Crystals that contain oxygen compared by effective hole masses

Using CP2K at the LDA level, we computed the effective hole masses of 12 crystals that contain oxygen. The table collects these results. Before the calculations, all structures were relaxed with a different method, r2SCAN+rVV10. Unlike the other values, the mean atomic mass needs no calculation beyond the formula.

| crystal | hole mass (mₑ) | mean atomic mass (u) |
|---|---|---|
| NiH2O2 (P-3m1) | 1.28 | 18.54 |
| Ga2Ge2O5 (P-3m1) | 1.03 | 40.52 |
| MgCdGe2O4 (P4mm) | 1.30 | 43.25 |
| GeO (Cmce) | 1.01 | 44.31 |
| Y2Ge2O5 (P-3m1) | 1.56 | 44.79 |
| MgCdSn2O4 (P4mm) | 0.65 | 54.77 |
| GeSn3O4 (Cm) | 0.83 | 61.59 |
| SnO (Cmce) | 0.72 | 67.35 |
| MgCdPb2O4 (P4mm) | 1.18 | 76.89 |
| Hg2MoO4 (C2/c) | 0.52 | 80.16 |
| CdGePb2O4 (I4mm) | 2.11 | 82.93 |
| PbO (P4/nmm) | 1.66 | 111.60 |

Of the crystals in the table, CdGePb2O4 has the largest effective hole mass, 2.11 mₑ, and Hg2MoO4 has the smallest, 0.52 mₑ. Sorting the crystals by effective hole mass does not bring any order into the mean atomic mass.

In the series MgCdGe2O4 1.30 mₑ, MgCdSn2O4 0.65 mₑ, MgCdPb2O4 1.18 mₑ, one element moves down its group of the periodic table, but the effective hole mass neither rises nor falls all the way. Split the table into the 3 crystals that contain lead and the rest. The mean effective hole mass is 1.65 mₑ in the first group and 0.99 mₑ in the second.